This table collects PBE results for the formation energies of 11 crystals that contain zinc. I performed the calculations with SIESTA 5.4.2. Note on the mass column: these values follow from the formulas and were not computed.

```
crystal      structure  mean atomic mass (u)  formation energy (eV/atom)
MgZnAl4O8        F-43m                  23.3                       -2.82
Mg3ZnO4           Imma                  25.3                       -2.41
VZnSO2          P4/mmm                  36.1                       -1.43
Zn2Al5            C2/m                  38.0                        0.02
MgZn3Sn2O8          Pm                  41.8                       -1.66
Zn4SO3            P3m1                  42.7                       -1.24
YZnSi            P-62m                  60.8                       -0.56
Zn6AlSn           R-3m                  67.2                        0.09
LaZnNiSi          Cmmm                  72.8                       -0.55
Zn2Ni3Pt          C2/m                  83.7                       -0.22
MgZn5Pb2Te8       P3m1                 111.7                       -0.36
```

In general, the mean atomic mass is higher where the formation energy is higher, although the trend is not strict. Compare Zn2Al5 and YZnSi. The formation energy of Zn2Al5 is higher (0.02 eV/atom against -0.56 eV/atom), but its mean atomic mass is lower (38.0 u against 60.8 u), contrary to the tendency.

Likewise, the formation energy of Zn6AlSn (0.09 eV/atom) is higher than that of MgZn5Pb2Te8 (-0.36 eV/atom), while the mean atomic mass of Zn6AlSn (67.2 u) is lower than that of MgZn5Pb2Te8 (111.7 u). The 5 crystals that contain oxygen have a mean formation energy of -1.91 eV/atom, against -0.26 eV/atom for the rest. The formation energy ranges from -2.82 eV/atom for MgZnAl4O8 to 0.09 eV/atom for Zn6AlSn.